The band gap and ionisation energy of single layers

Using ABINIT 10.8.3 with LDA, the band gap and ionisation energy were computed for 7 single layers. The table below summarises the results.

```
crystal   band gap (eV)  ionisation energy (eV)
BN                4.638                   6.090
SnO               2.983                   5.761
SnO2              2.815                   8.667
BP                0.811                   5.265
NbReW2S8          1.764                   6.053
SnS               1.079                   4.829
SnSe              1.017                   4.762
```

The largest band gap in the table was that of BN (4.638 eV), and the smallest was that of BP (0.811 eV). The ionisation energy and the band gap generally rose together: a higher ionisation energy mostly went with a larger band gap. Compared with BN, SnO2 had a higher ionisation energy, 8.667 eV against 6.090 eV, and yet a smaller band gap, 2.815 eV against 4.638 eV, contrary to the tendency. Although their ionisation energy was almost identical, 6.090 eV for BN and 6.053 eV for NbReW2S8, the two differed clearly in band gap, with 4.638 eV against 1.764 eV.